Listed below are 18 point defects in crystals that contain zirconium with their change in volume per atom and density of states near the Fermi level, all calculated in GPAW 26.7.0 with PBE.

| crystal | crystal structure | defect | change in volume (%) | DOS within 0.4 eV of the Fermi level (states/eV per atom) |
|---|---|---|---|---|
| ZrN | NiAs type | 25% P | 12.25 | 0.248 |
| Zr6CN3 | R3 | S-doped, cell of 30 atoms | 2.78 | 0.525 |
| ZrTaAlC | P-3m1 | 25% Pb | 2.48 | 0.395 |
| ZrHfTi2Si4 | Pm | 25% As | 2.01 | 0.476 |
| ZrZnP | P-62m | As-doped, cell of 27 atoms | 1.13 | 0.536 |
| ZrHfC2 | R-3m | 12.5% F | 0.77 | 0.247 |
| ZrNb2C3 | P-3m1 | 16.7% O | 0.34 | 0.342 |
| Zr2Hf5N7 | C2/m | 14.3% O | 0.29 | 0.333 |
| Zr2Hf3C5 | R-3m | Sc-doped, cell of 30 atoms | 0.02 | 0.170 |
| ZrTiSi2 | Pmn2_1 | 25% Hf, −3% biaxial strain in the (001) plane | -0.20 | 0.356 |
| ZrGa2 | Cmmm | 6.25% Zn | -0.24 | 0.388 |
| ZrW2 | cubic Laves | 25% Sc | -0.26 | 0.602 |
| ZrTiSi4 | F222 | 25% Hf | -0.32 | 0.353 |
| ZrNbC2 | R-3m | 14.3% Sc | -0.36 | 0.303 |
| ZrTa2C3 | C2/m | 25% Sc | -0.51 | 0.270 |
| Zr2HfTiSi4 | Pm | 12.5% Nb | -0.91 | 0.357 |
| Zr3CN2 | P-3m1 | 8.33% Ta | -1.08 | 0.306 |
| ZrHfMo4 | F-43m | 6.25% Cr | -1.10 | 0.635 |

The change in volume per atom and the density of states near the Fermi level vary here without a clear connection. ZrN with 25% P has the largest change in volume per atom in the table (12.25 %). The smallest belongs to ZrHfMo4 with 6.25% Cr (-1.10 %).